For each of 6 crystals of space group Cmcm that contain oxygen, the table shows the lattice parameter b and band gap. These figures were computed with LDA, using the unnamed code.

| crystal | b (Å) | band gap (eV) |
|---|---|---|
| CaCo2O4 | 9.3281 | 0.00 |
| MgCo2O4 | 9.0285 | 0.37 |
| CdBiClO2 | 11.1989 | 1.56 |
| PbBiClO2 | 12.0386 | 1.92 |
| BaBiClO2 | 12.5519 | 3.26 |
| SrBiClO2 | 12.0012 | 3.35 |

At one end of the band gap column stands SrBiClO2 with 3.35 eV. At the other end stands CaCo2O4 with 0.00 eV. In most pairs of crystals, the one with the larger band gap also has the larger lattice parameter b. Not every crystal fits. MgCo2O4 has the larger band gap (0.37 eV, against 0.00 eV for CaCo2O4) but the smaller lattice parameter b (9.0285 Å, against 9.3281 Å).